## Table of crystals that contain nickel with densities of states near the Fermi level

We calculate densities of states near the Fermi level for 6 crystals that contain nickel with r2SCAN+SOC, running the unnamed code, and list the results below. Before these calculations, another method, r2SCAN, relaxes the crystal structures. Mean atomic mass needs no calculation. The formula fixes it.

| crystal | structure | DOS within 0.2 eV of the Fermi level (states/eV per atom) | mean atomic mass (u) |
|---|---|---|---|
| Nb2VNi | Ama2 | 1.28 | 73.86 |
| Ni4Mo | I4/m | 0.98 | 66.14 |
| NiGe | P6/mmm | 0.61 | 65.66 |
| Ta2Ni3 | P4/nmm | 0.44 | 107.60 |
| NiGe | Pnma | 0.30 | 65.66 |
| HfGaNi | P-62m | 0.28 | 102.30 |

The density of states near the Fermi level is highest for Nb2VNi (1.28 states/eV per atom) and lowest for HfGaNi (0.28 states/eV per atom). We find no clear link between the mean atomic mass and the density of states near the Fermi level for these crystals. The mean atomic mass hardly separates Ni4Mo (66.14 u) from NiGe (Pnma) (65.66 u). The density of states near the Fermi level does, with 0.98 states/eV per atom against 0.30 states/eV per atom.